For 10 crystals of space group R3 that contain chlorine we calculated the density, lattice parameter a and formation energy with rVV10 in the unnamed plane-wave code, and the results are gathered in the table below. Note on the columns: the mean atomic mass follows from the formula alone and does not depend on the calculations.

| crystal | density (g/cm³) | a (Å) | formation energy (eV/atom) | mean atomic mass (u) |
|---|---|---|---|---|
| CuAgTcCl6 | 4.02 | 6.2940 | -0.72 | 53.5 |
| TiGaCl6 | 2.87 | 6.2094 | -1.53 | 41.3 |
| LiAgTcCl6 | 3.55 | 6.2966 | -1.03 | 47.2 |
| PdIClO8 | 4.04 | 5.0663 | 0.00 | 36.1 |
| PtIClO8 | 4.95 | 5.0319 | 0.02 | 44.1 |
| AgAuTcCl6 | 4.98 | 6.4494 | -0.62 | 68.3 |
| NiIClO8 | 3.71 | 4.9789 | -0.16 | 31.7 |
| TiCoCl6 | 2.91 | 6.0909 | -1.39 | 39.9 |
| InAgTcCl6 | 4.12 | 6.8205 | -0.89 | 59.2 |
| TiFeCl6 | 2.85 | 6.1070 | -1.44 | 39.6 |

As a rule of thumb for this table, a higher mean atomic mass goes along with a larger lattice parameter a, though not in every case. The tendency does not hold for PtIClO8 and TiFeCl6. Although the mean atomic mass of PtIClO8 is higher (44.1 u against 39.6 u), its lattice parameter a is smaller than that of TiFeCl6 (5.0319 Å against 6.1070 Å). The 3 crystals that contain oxygen have a mean lattice parameter a of 5.0257 Å, while the others average 6.3240 Å.